For 7 nitrogen-doped crystals that contain oxygen I calculated the distance to the site's neighbours, maximum atomic spin moment, gap between filled and empty levels and change in volume per atom with r2SCAN, using the unnamed code. The results are in the table below.

| crystal | crystal structure | defect | mean distance to neighbours (Å) | max. spin moment of an atom (μB) | gap between filled and empty levels (eV) | change in volume (%) |
|---|---|---|---|---|---|---|
| CaNi4O8 | R-3m | N-doped, cell of 26 atoms | 1.888 | 1.63 | 0.000 | −1.01 |
| La2Lu2Y2O9 | P3m1 | N-doped, cell of 45 atoms | 2.294 | 0.56 | 0.000 | 0.15 |
| CrIn2TeO8 | Cmmm | N-doped, cell of 24 atoms | 1.624 | 1.83 | 0.567 | 0.44 |
| VS2O8 | R3 | N-doped, cell of 33 atoms | 1.619 | 0.83 | 0.681 | −0.48 |
| ZrHf3O8 | P2/m | N-doped, cell of 24 atoms | 2.162 | 0.66 | 1.229 | 0.89 |
| SiGeO4 | C222_1 | N-doped, cell of 24 atoms | 1.770 | 0.57 | 1.863 | 0.81 |
| CsBe2BO3F2 | R32 | N-doped, cell of 36 atoms | 1.445 | 0.43 | 2.369 | 0.53 |

Sorting by gap between filled and empty levels puts the crystals roughly, but not exactly, in order of rising change in volume per atom. N-doped CsBe2BO3F2 does not fit the trend. Compared with N-doped ZrHf3O8, its gap between filled and empty levels is larger (2.369 eV against 1.229 eV), while its change in volume per atom is smaller (0.53 % against 0.89 %).